Calculated volume per atom and density of states near the Fermi level of crystals that contain scandium

The volume per atom and density of states near the Fermi level of 12 crystals that contain scandium were calculated with r2SCAN+rVV10 by means of VASP. The values are reported in the table below.

| crystal | structure | volume per atom (Å³) | DOS within 0.2 eV of the Fermi level (states/eV per atom) |
|---|---|---|---|
| Sc2GeTe4 | R3m | 29.40 | 0.2 |
| Sc2GeTe2Se2 | R-3m | 28.88 | 0.7 |
| ScBi | rock salt | 26.98 | 0.2 |
| ScTe | NiAs type | 25.46 | 0.8 |
| MgSc | CsCl type | 23.13 | 1.1 |
| ScHfSb | P4/nmm | 22.68 | 0.8 |
| ScIn3 | Cu3Au type | 22.43 | 0.5 |
| Mg2Sc6C | Fm-3m | 21.80 | 1.0 |
| Sc3BBi | Pm-3m | 20.37 | 0.5 |
| ScPt | CsCl type | 17.62 | 0.5 |
| ScRhGe | P-62m | 16.37 | 0.4 |
| ScRuGe | P-62m | 16.08 | 0.3 |

The density of states near the Fermi level and the volume per atom do not appear to be related in any clear way for the crystals listed here. A mean density of states near the Fermi level of 0.4 states/eV per atom is obtained for the 4 crystals that contain germanium, as compared with 0.7 states/eV per atom for the others.